Calculations with PBEsol in the unnamed plane-wave code gave the change in volume per atom and substitution energy for 10 mercury-doped crystals, which are tabulated below.

```
crystal	crystal structure	defect	change in volume (%)	substitution energy (eV)
La2Al3In	Pmm2	Hg-doped, cell of 24 atoms	0.7	-0.17
Ta2AgSb3	P-4m2	Hg-doped, cell of 24 atoms	0.8	0.07
Al6InSb7	R3m	Hg-doped, cell of 56 atoms	-0.3	0.53
SrGa2Au2	Cmme	Hg-doped, cell of 30 atoms	1.6	0.56
Zn2Sn2SbAs3	C2	Hg-doped, cell of 32 atoms	1.5	0.59
InNi	P6/mmm	Hg-doped, cell of 36 atoms	0.1	0.70
Cu3PSe4	Pmn2_1	Hg-doped, cell of 32 atoms	3.0	0.74
NbAl3	I4/mmm	Hg-doped, cell of 36 atoms	0.9	0.97
GaInO3	P6_3/mmc	Hg-doped, cell of 40 atoms	0.7	4.55
SrCl2	fluorite	Hg-doped, cell of 48 atoms	0.1	6.35
```

The highest substitution energy in the table was found for Hg-doped SrCl2, at 6.35 eV, and the lowest for Hg-doped La2Al3In, at -0.17 eV. The values gave no indication of a clear link between the substitution energy and the change in volume per atom.